# Minimum optical phonon frequency and transverse speed of sound of crystals that contain copper

We now look at 14 crystals that contain copper. Their minimum optical phonon frequency and transverse speed of sound, as given below, come from PBEsol calculations carried out in SIESTA. The mean atomic mass is simply worked out from the formula, so it is not a result of the calculations.

```
crystal                mean atomic mass (u)  min. optical phonon at Γ (cm⁻¹)  transverse speed of sound (km/s)
CaCuSi (P-62m)                        43.90                              103                               3.3
TiAlCoCu (P4mm)                       49.33                              156                               3.3
CuRh3 (Pmmm)                          93.07                              138                               3.2
ScGaCu2O4 (P-3m1)                     38.22                               44                               3.1
HfAlCu (half-Heusler)                 89.67                              216                               2.9
TiCoCu2 (Pmmm)                        58.47                               99                               2.6
Al3CuAs2Te2 (P-4m2)                   68.69                               48                               2.6
LiCuAg (Imma)                         59.45                               47                               2.4
CuPd3 (Pmmm)                          95.70                               91                               2.2
GaTlCu2S4 (I-42m)                     66.18                               53                               2.2
NaCu3S2 (C2/m)                        46.29                               59                               2.1
CaCuSe2 (P4/mmm)                      65.39                              -45                               1.9
InCuTeS (R3m)                         84.51                               33                               1.6
Cu3IO (Pm-3m)                         66.71                              -80                               1.1
```

There is a general tendency for the minimum optical phonon frequency to be higher in crystals whose transverse speed of sound is higher. An exception appears with ScGaCu2O4 and CuPd3. The minimum optical phonon frequency of ScGaCu2O4 is lower (44 cm⁻¹, against 91 cm⁻¹ for CuPd3), even though ScGaCu2O4 has the higher transverse speed of sound (3.1 km/s, against 2.2 km/s). Likewise, CaCuSi and HfAlCu do not follow the tendency. With 3.3 km/s, the transverse speed of sound of CaCuSi is higher than the 2.9 km/s of HfAlCu, but its minimum optical phonon frequency of 103 cm⁻¹ is lower than the 216 cm⁻¹ found for HfAlCu. For the 3 crystals that contain sulfur, the mean transverse speed of sound comes to 2.0 km/s. The remaining crystals average 2.6 km/s. When reading the phonon table, keep in mind that a negative frequency is the usual way of writing an imaginary one. An imaginary frequency indicates that the structure, in this form, is not stable.